The table lists the band gap, ionisation energy and electron affinity of 8 sheets that contain tin, calculated with HSE03 in VASP 6.6.1. The structures were not relaxed with the method used here but with PBE+D3(BJ).

```
crystal            form  band gap (eV)  ionisation energy (eV)  electron affinity (eV)
Hf2TiSnS8  single layer            1.3                    6.82                    5.53
GeSn3Se8       2 layers            0.7                    6.24                    5.50
GeSnSe2S2  single layer            0.7                    6.22                    5.47
SnPbI6         2 layers            1.2                    6.52                    5.32
SnSe2          2 layers            1.1                    6.34                    5.22
SnSeS      single layer            1.4                    6.56                    5.11
SnS2           2 layers            2.1                    7.19                    5.05
ZnSn2O3        2 layers            2.2                    5.23                    3.08
```

Most crystals with a larger electron affinity show a smaller band gap. Compared with GeSnSe2S2, Hf2TiSnS8 goes against the tendency. Its electron affinity is larger (5.53 eV against 5.47 eV), but its band gap is larger (1.3 eV against 0.7 eV).